For 20 crystals that contain arsenic, the estimated Vickers hardness, formation energy and Poisson's ratio given below were calculated with PBE+D3 using CP2K 2026.2.

```
crystal             estimated Vickers hardness (GPa)  formation energy (eV/atom)  Poisson's ratio
Al5GaAsPN4 (P3)                                 11.3                      -0.797             0.26
Al2AsP (R3m)                                     6.7                      -0.575             0.26
Al3As2P (P3m1)                                   6.5                      -0.537             0.26
AlAs (zinc blende)                               6.2                      -0.485             0.26
AlGa2As2P (I-4m2)                                6.7                      -0.437             0.24
Al4SbAs3 (P-43m)                                 5.7                      -0.394             0.25
Al4SbAs3 (Amm2)                                  5.7                      -0.390             0.25
Al3SbAsP (P3m1)                                  5.8                      -0.375             0.26
AlInAsP (P3m1)                                   5.1                      -0.359             0.28
Al4Sb2AsP (Pm)                                   5.5                      -0.343             0.26
AlIn2AsP2 (P3m1)                                 4.9                      -0.343             0.28
Ga3In2As4P (R3m)                                 5.1                      -0.306             0.26
Al2SbAs (P-4m2)                                  5.1                      -0.303             0.26
Al3GaSb2As2 (Pm)                                 5.3                      -0.289             0.25
Al3InSb2As2 (Pmm2)                               4.7                      -0.259             0.26
Al3Sb2As (I-4m2)                                 5.0                      -0.258             0.26
AlIn3SbAs3 (P3m1)                                3.7                      -0.209             0.29
AlBSbAs (R3m)                                    8.3                       0.031             0.21
GaBSbAs (R3m)                                    8.6                       0.058             0.20
B4SbAs3 (P-43m)                                 17.0                       0.138             0.14
```

Of all entries, the highest estimated Vickers hardness belongs to B4SbAs3 (17.0 GPa) and the lowest estimated Vickers hardness to AlIn3SbAs3 (3.7 GPa). A higher estimated Vickers hardness tends to go with a lower Poisson's ratio, although not in every case. One departure from the trend concerns Al5GaAsPN4 and Al4SbAs3 (P-43m). The estimated Vickers hardness is 11.3 GPa for Al5GaAsPN4 and 5.7 GPa for Al4SbAs3 (P-43m), while the Poisson's ratio is 0.26 and 0.25 respectively, so the Poisson's ratio of Al5GaAsPN4 is higher. Of the entries, 3 contain boron. Their estimated Vickers hardness averages 11.3 GPa, against 5.8 GPa for the others.